### Results for crystals of space group Pbam that contain oxygen: lattice parameter b and lattice parameter a

Calculations with PET-OMat-S in UPET were carried out for 7 crystals of space group Pbam that contain oxygen. The table gives the resulting lattice parameter b and lattice parameter a.

```json
[
  {"crystal": "Ca2Cr2O5", "b (Å)": 10.340, "a (Å)": 5.3958},
  {"crystal": "Sr2PbO4", "b (Å)": 10.254, "a (Å)": 6.2283},
  {"crystal": "KCO2", "b (Å)": 11.083, "a (Å)": 6.2085},
  {"crystal": "Ta2O5", "b (Å)": 11.970, "a (Å)": 5.8247},
  {"crystal": "V2O5", "b (Å)": 11.800, "a (Å)": 5.3640},
  {"crystal": "Mg2SnO4", "b (Å)": 9.953, "a (Å)": 5.2185},
  {"crystal": "Nb2O5", "b (Å)": 12.167, "a (Å)": 5.8338}
]
```

At the two ends of the range in lattice parameter a are Mg2SnO4, with 5.2185 Å, and Sr2PbO4, with 6.2283 Å. In this table, the lattice parameter a shows no clear dependence on the lattice parameter b.